## Surface energy and mean nearest-neighbour distance calculated for films with (100) faces

We calculated the surface energy and mean nearest-neighbour distance of 11 films with (100) faces with SevenNet-0, using SevenNet 0.13.0, and collect the results in the table below.

| crystal | crystal structure | film | surface energy (J/m²) | mean nearest-neighbour distance (Å) |
|---|---|---|---|---|
| La2Sb(100) | I4/mmm | 6.9 Å | 0.533 | 3.2950 |
| NaBiSeS(100) | Pmn2_1 | 6.3 Å | 0.179 | 2.7175 |
| OsSb2(100) | Pnnm | 8.9 Å | 1.606 | 2.6023 |
| WSiGe(100) | I4mm | 8.1 Å | 1.451 | 2.5823 |
| W3Si4Ge2(100) | Fmm2 | 4.6 Å | 1.048 | 2.4822 |
| GaIn2P3(100) | I-4m2 | 8.1 Å | 0.552 | 2.4558 |
| NiSi(100) | Pnma | 7.7 Å | 1.705 | 2.3080 |
| CuS2(100) | Pnnm | 9.4 Å | 0.326 | 2.1359 |
| HfO2(100) | P4_2/nmc | 9.0 Å | 1.356 | 2.0677 |
| Al4GaN5(100) | C2/m | 16.8 Å | 3.560 | 1.9649 |
| GaInO3(100) | C2/m | 19.1 Å | 0.373 | 1.9261 |

We find no evident connection between the mean nearest-neighbour distance and the surface energy for this set of crystals. Values of the surface energy span the interval between 0.179 J/m², found for NaBiSeS(100), and 3.560 J/m², found for Al4GaN5(100).